This table gives calculated values of the maximum zone-centre phonon frequency without LO shift, minimum optical phonon frequency and Young's modulus for 7 crystals of four elements. All calculations were carried out with PET-OMAD-S in UPET 0.3.1.

```
crystal	structure	max. phonon at Γ, no LO shift (cm⁻¹)	min. optical phonon at Γ (cm⁻¹)	Young's modulus (GPa)
CsHgIBr2	P4/mmm	142	10.3	29
Cs2Sn2BrCl5	Cmmm	232	-29.8	24
SrMg2AlIn	I4mm	278	90.1	39
TaNbCu6S8	P-42m	427	43.9	63
TaVWP3	Cm	444	123.5	309
MgBeCdS3	P3m1	583	43.0	55
HfTaNb2N4	P2/m	608	-238.7	400
```

There is a general tendency for the maximum zone-centre phonon frequency without LO shift to rise with the Young's modulus: a higher Young's modulus mostly goes with a higher maximum zone-centre phonon frequency without LO shift. CsHgIBr2 and Cs2Sn2BrCl5 go against this tendency. The Young's modulus is higher for CsHgIBr2 (29 GPa) than for Cs2Sn2BrCl5 (24 GPa), whereas the maximum zone-centre phonon frequency without LO shift of CsHgIBr2, 142 cm⁻¹, is lower than that of Cs2Sn2BrCl5, 232 cm⁻¹. Of the crystals in the table, 3 contain tantalum. Their mean Young's modulus is 257 GPa, whereas that of the rest is 37 GPa.

Any negative entries in the phonon table should be read as imaginary frequencies. Where one appears, the structure is not stable in the form given.